For 10 crystals that contain platinum we calculated the density and volume per atom with PBEsol in VASP 6.6.1, and the results are gathered in the table below. The mean atomic mass in the table was not calculated but simply worked out from each formula.

| crystal | structure | density (g/cm³) | mean atomic mass (u) | volume per atom (Å³) |
|---|---|---|---|---|
| PtSe2 | I4_1/amd | 8.04 | 118 | 24.29 |
| PtTe2 | CdI2 type | 10.30 | 150 | 24.19 |
| GaPtBi | Pnma | 13.24 | 158 | 19.81 |
| PtS2 | P6_3mc | 7.46 | 86 | 19.22 |
| PtSeS | P3m1 | 9.15 | 102 | 18.52 |
| PtGe | Pnma | 13.76 | 134 | 16.15 |
| InPt3 | Cu3Au type | 18.25 | 175 | 15.92 |
| ZnPt3S4 | Pm-3m | 10.42 | 97 | 15.52 |
| ZnPt | P4/mmm | 15.45 | 130 | 14.00 |
| FePt | P4/mmm | 15.54 | 125 | 13.41 |

Crystals with a larger volume per atom mostly have a lower density, although the trend is not strict. PtTe2 and PtS2 break the pattern: PtTe2 has the larger volume per atom of the two (24.19 Å³ versus 19.22 Å³), and still its density (10.30 g/cm³) is higher than that of PtS2 (7.46 g/cm³). The comparison between PtTe2 and PtS2 shows that volume per atom does not settle density alone. The atoms of PtTe2 occupy more space, but with a mean atomic mass of 150 u against 86 u, they are heavy enough to make PtTe2 the denser crystal, as density is mean atomic mass over volume per atom.